Each row gives the calculated defect formation energy, maximum shift of a host atom and density of states near the Fermi level for one of 15 point defects in crystals that contain titanium. The calculations used PBE, run in the unnamed plane-wave code.

| crystal | crystal structure | defect | defect formation energy (eV) | max. shift of a host atom (Å) | DOS within 0.4 eV of the Fermi level (states/eV per atom) |
|---|---|---|---|---|---|
| Hf2TiCN2 | Imm2 | B interstitial, cell of 31 atoms | 3.78 | 0.574 | 0.32 |
| Ti3TaSi4 | Pmmm | Ti-on-Si antisite (site 2 of 2), cell of 32 atoms | 0.47 | 0.178 | 0.68 |
| HfTiSi2 | P2_1/m | Hf interstitial, cell of 33 atoms | 4.66 | 2.979 | 0.39 |
| TiMo2Si6 | C222 | Mo vacancy, cell of 35 atoms | 3.25 | 0.147 | 0.37 |
| TiTaN2 | P-3m1 | Ti-on-Ta antisite, cell of 36 atoms | -1.09 | 0.061 | 0.55 |
| Ti3TaSi3Ge | Pmm2 | Si-on-Ti antisite (site 3 of 3), cell of 32 atoms | 1.41 | 0.369 | 0.57 |
| Ti3MoSi8 | Imm2 | Ti vacancy (site 2 of 2), cell of 35 atoms | 2.14 | 0.214 | 0.39 |
| TiB | Pnma | Ti vacancy, cell of 31 atoms | 5.02 | 0.095 | 0.59 |
| Ti2AlN3 | C2/m | N vacancy (site 3 of 4), cell of 35 atoms | 2.71 | 0.107 | 0.28 |
| ZrTi2N3 | I4/mmm | Ti-on-Zr antisite, cell of 30 atoms | -0.08 | 0.059 | 0.43 |
| ZrTiN2 | R-3m | Ti-on-Zr antisite, cell of 32 atoms | 0.13 | 0.064 | 0.40 |
| Ti5Se4 | I4/m | Ti interstitial, cell of 28 atoms | 0.87 | 0.174 | 0.76 |
| LiTiO2 | I4_1/amd | Li-on-Ti antisite, cell of 32 atoms | 0.05 | 0.180 | 0.28 |
| ZrTiSi2Ge2 | F222 | Zr-on-Ti antisite, cell of 36 atoms | -0.33 | 0.061 | 0.36 |
| TiNbSiGe | Cm | H interstitial, cell of 33 atoms | 0.77 | 0.220 | 0.49 |

The maximum shift of a host atom and the density of states near the Fermi level show no evident connection here. For the 3 entries that contain tantalum, the mean density of states near the Fermi level comes to 0.60 states/eV per atom. For the rest it is 0.42 states/eV per atom. The Ti-on-Si antisite in Ti3TaSi4 and the Li-on-Ti antisite in LiTiO2 have nearly the same maximum shift of a host atom, 0.178 Å and 0.180 Å, but clearly different densities of states near the Fermi level, 0.68 states/eV per atom and 0.28 states/eV per atom.

The defects are neutral. Their energies refer to atoms exchanged with the pure elements.